Computed minimum direct gap and formation energy for crystals that contain scandium

We calculated the minimum direct gap and formation energy of 12 crystals that contain scandium with r2SCAN, using VASP 6.6.1, and collected the results in this table.

| crystal | minimum direct gap (eV) | formation energy (eV/atom) |
|---|---|---|
| Sc2O3 (Pbcn) | 4.2 | -3.8225 |
| ScBiO3 (P-3m1) | 2.4 | -2.3981 |
| ScInN2 (I4_1/amd) | 2.1 | -1.0380 |
| LaYSc2O6 (P4/mmm) | 3.0 | -3.5420 |
| ScAl2N3 (P3m1) | 3.5 | -1.6294 |
| CsScTl2F6 (I4/m) | 4.6 | -3.0724 |
| Sc2In2N3F3 (C2) | 2.4 | -1.9974 |
| YScGa6N8 (C2/m) | 0.4 | -0.5870 |
| ScAl5N6 (P-4m2) | 3.2 | -1.6512 |
| KScHf2O6 (I-42m) | 3.6 | -3.4571 |
| ScAsO4 (I4_1/amd) | 4.5 | -2.5036 |
| Li2ScBiS4 (C2/m) | 2.1 | -1.4327 |

The highest formation energy in the table belongs to YScGa6N8, at -0.5870 eV/atom, and the lowest formation energy belongs to Sc2O3, at -3.8225 eV/atom. The formation energy and the minimum direct gap mostly move in opposite directions, so a higher formation energy usually means a smaller minimum direct gap. ScAl2N3 doesn't follow this tendency: its formation energy is higher than that of ScBiO3 (-1.6294 eV/atom against -2.3981 eV/atom), yet its minimum direct gap is larger (3.5 eV against 2.4 eV). The 5 crystals that contain oxygen have a mean formation energy of -3.1447 eV/atom, the others one of -1.6297 eV/atom.